## Computed density and volume per atom for a set of crystals that contain bismuth

We calculated the density and volume per atom of 7 crystals that contain bismuth with PBEsol as implemented in VASP, and the values are collected in the table. The mean atomic mass was not calculated but followed directly from the formula of each crystal.

```
crystal,density (g/cm³),volume per atom (Å³),mean atomic mass (u)
NiBiO3 (P4mm),9.36,11.20,63.13
NaBiS2 (P4/mmm),5.49,22.37,74.02
GeSnBi2Sb2Te8 (C2/m),7.30,30.46,133.83
Bi2Te3 (C2/c),8.00,33.23,160.15
In2Bi3Sb (P-6m2),9.26,29.23,163.06
BiSb (wurtzite),6.89,39.83,165.37
PbBi (R-3m),10.51,32.88,208.09
```

With 39.83 Å³, BiSb showed the largest volume per atom of all entries. At the other end, the volume per atom of NiBiO3 was 11.20 Å³. On the whole, the volume per atom and the mean atomic mass rose together: crystals whose volume per atom was larger mostly also had a higher mean atomic mass. The trend was broken by GeSnBi2Sb2Te8 and In2Bi3Sb: although the volume per atom was larger for GeSnBi2Sb2Te8 (30.46 Å³) than for In2Bi3Sb (29.23 Å³), the mean atomic mass of GeSnBi2Sb2Te8 was lower, at 133.83 u against 163.06 u.